## Work function and density of states near the Fermi level across films that contain scandium

I ran PBE calculations in VASP on 7 films that contain scandium, and the table below collects their work function and density of states near the Fermi level. I used structures that had already been relaxed with PBEsol.

| crystal | crystal structure | film | work function (eV) | DOS within 0.2 eV of the Fermi level (states/eV per atom) |
|---|---|---|---|---|
| Sc3CoC4(010) | Immm | 10.7 Å | 3.9 | 0.53 |
| ScGe(001) | Cmcm | 16.8 Å | 3.7 | 0.53 |
| ScNbC2(10-10) | R-3m | 5.5 Å | 3.8 | 0.73 |
| ScTe(10-10) | NiAs type | 14.0 Å | 3.7 | 0.74 |
| ScCu2PS2(100) | I4/mmm | 7.3 Å | 5.8 | 0.75 |
| ScRu(110) | CsCl type | 9.0 Å | 4.0 | 0.97 |
| LiScIr6(111) | – | 9 Å, Li at the surface | 4.7 | 0.99 |

I see a tendency for a higher density of states near the Fermi level to go with a larger work function. It is not without exceptions. I note an exception in ScTe(10-10) and Sc3CoC4(010). The density of states near the Fermi level is 0.74 states/eV per atom for ScTe(10-10) and 0.53 states/eV per atom for Sc3CoC4(010), and the work function is 3.7 eV and 3.9 eV, so the work function of ScTe(10-10) is smaller. I note that ScTe(10-10) and ScCu2PS2(100) are close in density of states near the Fermi level, 0.74 states/eV per atom versus 0.75 states/eV per atom, yet far apart in work function, 3.7 eV versus 5.8 eV.